# Crystals of four elements and their calculated bulk modulus and static permittivity

Using the unnamed code with PBE, we computed the bulk modulus and static permittivity of 9 crystals of four elements, and the table reports the results.

```
crystal     structure  bulk modulus (GPa)  static relative permittivity
Al3GaB2N6          Cm                 223                            14
SiGe4SnN8          P1                 175                            13
Y2Sc3AlN6          C2                 161                            52
Si2GeSn3C6         Cm                 152                            13
MgAlInS4         Imma                  71                            12
BaCaNCl           R3m                  47                            20
AlCuSiSe4         I-4                  41                            10
NaCuAg2I4       P-42m                  23                             7
CsKPdBr4         Pmmm                   9                             6
```

As a rule, though not without exceptions, the crystals with the higher static permittivities also show the higher bulk moduli. BaCaNCl runs against this trend. Its static permittivity is higher than that of SiGe4SnN8 (20 against 13), yet its bulk modulus is lower (47 GPa against 175 GPa). The static permittivity ranges from 6 for CsKPdBr4 to 52 for Y2Sc3AlN6.